## Calculated values of maximum shift of a host atom and outward shift of the neighbours, point defects in crystals that contain phosphorus

Values of maximum shift of a host atom and outward shift of the neighbours were calculated for 8 point defects in crystals that contain phosphorus using PBEsol in GPAW and are tabulated here.

```
crystal,crystal structure,defect,max. shift of a host atom (Å),mean outward shift of neighbours (Å)
InCuSn2P4,I-4,"In vacancy, cell of 31 atoms",0.30,-0.3
In3As2P,P3m1,"As vacancy (site 2 of 2), cell of 23 atoms",0.71,-0.3
Al2AsP,R3m,"Al vacancy (next to 1 As and 3 P), −1% biaxial strain in the (0001) plane, cell of 27 atoms",0.36,-0.2
AlInAsP,R3m,"Al-on-As antisite (next to 3 Al and 1 In), cell of 32 atoms",0.10,0.1
Al6As5P,Pm,"As-on-Al antisite (site 5 of 6), cell of 24 atoms",0.12,0.1
AlP,wurtzite,"Al-on-P antisite, cell of 36 atoms",0.20,0.2
InP,rock salt,"In-on-P antisite, cell of 32 atoms",0.17,0.2
B2PN,P3m1,"B vacancy (3-fold site), cell of 35 atoms",0.37,0.4
```

In this set, the maximum shift of a host atom does not follow the outward shift of the neighbours in any clear way.